### C-axis Drude plasma energy, elastic constant C44 and c-axis product of resistivity and mean free path of crystals that contain germanium

The table lists the c-axis Drude plasma energy, elastic constant C44 and c-axis product of resistivity and mean free path of 10 crystals that contain germanium, which we calculate with PBEsol in VASP 6.6.1.

```
crystal,structure,c-axis Drude plasma energy (eV),C44 (GPa),c-axis product of resistivity and mean free path (×10⁻¹⁶ Ω m²)
VWGe,I4mm,6.28,76.5,5.67
ZrNiGe,P6_3mc,1.49,105.5,45.81
Ru2SiGe,P4/mmm,5.29,74.4,17.87
WSiGe,P4/nmm,3.14,181.7,33.15
Ru2Ge3,I4/mmm,3.90,72.0,15.21
WMoSi2Ge2,P4/mmm,2.99,182.0,36.57
Sc2GeTe,R-3m,2.65,58.5,41.80
SrGeSn,P-6m2,3.65,21.8,27.14
HfTiGe,P4/nmm,2.60,52.3,26.56
CaGe2,R-3m,2.75,41.8,40.16
```

We find no clear connection between the c-axis Drude plasma energy and the elastic constant C44 of these crystals.